I ran PBE calculations in VASP 6.6.1 for 12 crystals of space group Pmc2_1 that contain phosphorus. The table gives their lattice parameter a, formation energy and band gap.

| crystal | a (Å) | formation energy (eV/atom) | band gap (eV) |
|---|---|---|---|
| Ta2NbP3 | 3.1903 | -0.512 | 0.000 |
| Ru2AsP | 3.2077 | -0.394 | 0.000 |
| AuPTeI | 3.8383 | -0.013 | 0.000 |
| MnRuP2 | 2.9876 | -0.601 | 0.000 |
| TaNbP2 | 3.4245 | -0.247 | 0.000 |
| Mo2AsP | 3.3147 | -0.386 | 0.000 |
| In2PN | 3.8812 | 0.025 | 0.000 |
| GaInAsP | 4.1283 | -0.290 | 0.300 |
| Ga2AsP | 3.9662 | -0.368 | 0.823 |
| GaInP2 | 4.0316 | -0.304 | 0.824 |
| KSiSn2P3 | 3.8483 | -0.197 | 1.092 |
| GaAlP2 | 3.8860 | -0.518 | 1.453 |

For lattice parameter a, GaInAsP is at the top with 4.1283 Å. MnRuP2 is at the bottom with 2.9876 Å. Crystals with a larger band gap mostly have a larger lattice parameter a as well. It is a tendency, not a strict rule. Against this, KSiSn2P3 has a larger band gap than GaInAsP (1.092 eV against 0.300 eV). Its lattice parameter a, 3.8483 Å, is smaller than that of GaInAsP, 4.1283 Å. The mean lattice parameter a is 4.0030 Å for the 4 crystals that contain gallium. It is 3.4616 Å for all others.